Mean nearest-neighbour distances calculated for crystals that contain gallium

For 6 crystals that contain gallium we have calculated the mean nearest-neighbour distances with MACE-MPA-0, using MACE, and the results are collected in the following table. The mean atomic mass needs no calculation of this kind, since the formula determines it.

\begin{tabular}{lrr}
\hline
crystal & mean atomic mass (u) & mean nearest-neighbour distance (Å) \\
\hline
Hf5GaSn3 (P6\_3/mcm) & 146 & 2.840 \\
Ga3In2Sb5 (R3m) & 105 & 2.731 \\
GaIn3SbAs3 (R3m) & 95 & 2.634 \\
ScGa2InSe6 (Imm2) & 77 & 2.556 \\
Ba2TaGaO6 (Fm-3m) & 62 & 2.196 \\
Al2GaB3P3N3 (P31m) & 24 & 1.793 \\
\hline
\end{tabular}

Of all the crystals in the table, Hf5GaSn3 has the largest mean nearest-neighbour distance, 2.840 Å, and Al2GaB3P3N3 the smallest, 1.793 Å. Every crystal holds the same place in the ranking by mean atomic mass as in the ranking by mean nearest-neighbour distance.